Crystals of space group Cmcm: volume per atom, formation energy and density

I calculated the volume per atom, formation energy and density of 10 crystals of space group Cmcm with PBE, using VASP, and put the results in the table below. The average atomic mass is fixed by the formula, so it doesn't depend on the calculations.

| crystal | volume per atom (Å³) | formation energy (eV/atom) | mean atomic mass (u) | density (g/cm³) |
|---|---|---|---|---|
| VPO4 | 11.11 | −2.238 | 24.32 | 3.6 |
| Li2InN | 13.63 | −0.164 | 35.68 | 4.3 |
| Li2ZnGe | 16.96 | −0.269 | 37.97 | 3.7 |
| SrCuO2 | 14.80 | −1.735 | 45.79 | 5.1 |
| Li2AuP | 16.97 | −0.605 | 60.46 | 5.9 |
| SrHfO3 | 13.90 | −3.404 | 62.82 | 7.5 |
| K4Sb3 | 41.49 | −0.428 | 74.52 | 3.0 |
| Na2AuAs | 23.20 | −0.500 | 79.47 | 5.7 |
| RbInSe | 33.69 | −0.494 | 93.09 | 4.6 |
| Zr3BiN | 19.21 | −0.914 | 99.33 | 8.6 |

Of all the entries, K4Sb3 comes out with the largest volume per atom (41.49 Å³), while the smallest volume per atom belongs to VPO4 (11.11 Å³). The volume per atom and the mean atomic mass follow each other fairly well: a larger volume per atom mostly means a higher mean atomic mass, with some exceptions. I'd point to K4Sb3 and Zr3BiN as one exception. The volume per atom is 41.49 Å³ for K4Sb3 and 19.21 Å³ for Zr3BiN, while the mean atomic mass is 74.52 u for K4Sb3 and 99.33 u for Zr3BiN, so the mean atomic mass of K4Sb3 is lower despite its larger volume per atom. A further case is Li2ZnGe against SrHfO3. Although Li2ZnGe has the larger volume per atom (16.96 Å³ vs. 13.90 Å³), the mean atomic mass of Li2ZnGe is lower than that of SrHfO3, 37.97 u vs. 62.82 u. Taking only the 3 crystals that contain oxygen, the average volume per atom is 13.27 Å³. The remaining crystals average 23.59 Å³.